For 14 crystals of space group I-42d, the table shows the band gaps. These were obtained from PBEsol calculations in VASP. The geometry of each crystal was relaxed beforehand, using PBE. The mean atomic mass is not a result of the calculations. It follows from the formula.

```
crystal  band gap (eV)  mean atomic mass (u)
LiBS2             2.38                  20.5
ZnBeO2            2.57                  26.6
SiS2              3.18                  30.7
CuBS2             1.67                  34.6
AlCuS2            1.56                  38.7
AgBS2             1.96                  45.7
GaCuS2            0.63                  49.3
ZnGeP2            1.07                  50.0
Si3Sn             0.00                  50.7
SiSe2             2.36                  62.0
AlAgSe2           1.00                  73.2
GeSe2             1.56                  76.9
Ga2BiSb           0.00                 117.5
AgInTe2           0.00                 119.5
```

As a tendency, the mean atomic mass is lower in crystals whose band gap is larger. This does not hold for every pair. SiSe2 and AlCuS2 go against this tendency. The band gap of SiSe2 is larger, 2.36 eV against 1.56 eV. Yet its mean atomic mass is higher, 62.0 u against 38.7 u.

The tendency also fails for GeSe2 and GaCuS2. Of the two, GeSe2 has the larger band gap, 1.56 eV against 0.63 eV. Even so, its mean atomic mass of 76.9 u is higher than the value of 49.3 u for GaCuS2. LiBS2 and SiSe2 have nearly the same band gap, 2.38 eV and 2.36 eV. Their mean atomic mass differs clearly, 20.5 u against 62.0 u.